# Density of states near the Fermi level and Fermi velocity for a set of crystals that contain germanium

Listed here are 12 crystals that contain germanium with their density of states near the Fermi level and Fermi velocity, each obtained from a PBE+D3(BJ) calculation in CP2K 2026.2.

| crystal | DOS within 0.2 eV of the Fermi level (states/eV per atom) | mean Fermi velocity (×10⁵ m/s) |
|---|---|---|
| GePbAs2 (P3m1) | 0.152 | 3.71 |
| ZnGeAs2 (R3m) | 0.161 | 4.72 |
| CuGePF (P4/mmm) | 0.164 | 10.85 |
| Ge3Pb (P3m1) | 0.167 | 4.39 |
| GeSnPbC (R3m) | 0.191 | 4.73 |
| CdGeP2 (R3m) | 0.256 | 3.51 |
| ZnGeN2 (P-6m2) | 0.392 | 3.31 |
| GeSnSeC (R3m) | 0.409 | 6.80 |
| Ag2HgGe (F-43m) | 0.421 | 8.59 |
| CaGe (Cmcm) | 0.436 | 4.27 |
| AgAu2Ge (P-6m2) | 0.448 | 8.19 |
| SrGeAs2 (P3m1) | 0.653 | 1.93 |

The highest density of states near the Fermi level in the table belongs to SrGeAs2, at 0.653 states/eV per atom, and the lowest to GePbAs2, at 0.152 states/eV per atom. Across these crystals, density of states near the Fermi level does not follow Fermi velocity in any obvious way.